# Band gap and effective electron mass in crystals that contain silicon, computed values

We ran GLLB-SC calculations in GPAW for 9 crystals that contain silicon. The table shows the resulting band gap and effective electron mass. The crystal structures were relaxed beforehand with another method, PBEsol. No calculation is needed for the mean atomic mass. The formula gives it.

```
crystal,structure,band gap (eV),mean atomic mass (u),electron mass (mₑ)
SiO2,Ima2,10.33,20,0.664
Hf2Si3GeN8,Pm,4.00,45,0.523
ZnSiO3,Ibam,6.52,28,0.515
ZnSiO3,C2/m,5.24,28,0.380
Si3Ge2SnN8,Pm,4.28,33,0.375
SiC,wurtzite,3.83,20,0.367
Si8GeSnC10,Pm,2.05,27,0.339
SiGe5N8,I-4,3.78,36,0.263
Zr2Si3GeN8,R3m,2.37,32,0.236
```

Crystals with a larger effective electron mass tend to have a larger band gap as well. The trend is not strict. For Hf2Si3GeN8 the effective electron mass is 0.523 mₑ, for ZnSiO3 (C2/m) it is 0.380 mₑ. So Hf2Si3GeN8 has the larger effective electron mass. But the band gap of Hf2Si3GeN8 (4.00 eV) is smaller than that of ZnSiO3 (C2/m) (5.24 eV). SiO2 has the largest band gap in the table, with 10.33 eV. Si8GeSnC10 has the smallest band gap, with 2.05 eV. Take the 3 crystals that contain oxygen. On average, their band gap is 7.36 eV. The other crystals average 3.38 eV.